## How crystals that contain antimony compare in elastic constant C11, elastic constant C33 and shear modulus

Calculations with PET-MAD-S 1.6 in UPET supply the elastic constant C11, elastic constant C33 and shear modulus of 11 crystals that contain antimony, which the following table sets side by side. The formula alone fixes the mean atomic mass, so this column is not a computed result.

<table>
<tr><th>crystal</th><th>structure</th><th>C11 (GPa)</th><th>C33 (GPa)</th><th>shear modulus (GPa)</th><th>mean atomic mass (u)</th></tr>
<tr><td>Cs2AuSbI6</td><td>P4/mmm</td><td>50.18</td><td>22</td><td>9.64</td><td>135</td></tr>
<tr><td>In2AuSb3</td><td>P-3m1</td><td>60.61</td><td>61</td><td>8.84</td><td>132</td></tr>
<tr><td>AuSbTe2</td><td>R3m</td><td>78.35</td><td>61</td><td>19.60</td><td>143</td></tr>
<tr><td>NaMgSb</td><td>P4/nmm</td><td>65.67</td><td>62</td><td>22.85</td><td>56</td></tr>
<tr><td>SrCaCd4Sb4</td><td>P-3m1</td><td>78.19</td><td>67</td><td>20.98</td><td>106</td></tr>
<tr><td>Al3Sb2As</td><td>I-4m2</td><td>102.14</td><td>85</td><td>31.93</td><td>67</td></tr>
<tr><td>Mg4GaSb</td><td>R-3m</td><td>89.47</td><td>92</td><td>32.08</td><td>48</td></tr>
<tr><td>AlInSbAs</td><td>P3m1</td><td>91.59</td><td>111</td><td>25.31</td><td>85</td></tr>
<tr><td>AlGa4Sb3As2</td><td>R3m</td><td>101.70</td><td>115</td><td>32.73</td><td>82</td></tr>
<tr><td>Ga3InSb2As2</td><td>P3m1</td><td>90.26</td><td>118</td><td>29.08</td><td>90</td></tr>
<tr><td>Al2SbP</td><td>P3m1</td><td>107.41</td><td>138</td><td>33.53</td><td>52</td></tr>
</table>

The elastic constant C11 ranges from 50.18 GPa for Cs2AuSbI6 up to 107.41 GPa for Al2SbP. Where the elastic constant C11 is higher, the shear modulus tends to be higher too. Compare AuSbTe2 with NaMgSb. The elastic constant C11 is higher for AuSbTe2, 78.35 GPa against 65.67 GPa, and still the shear modulus of AuSbTe2 is lower: 19.60 GPa against 22.85 GPa. On average, the elastic constant C11 comes to 63.05 GPa for the 3 crystals that contain gold and to 90.80 GPa for the rest.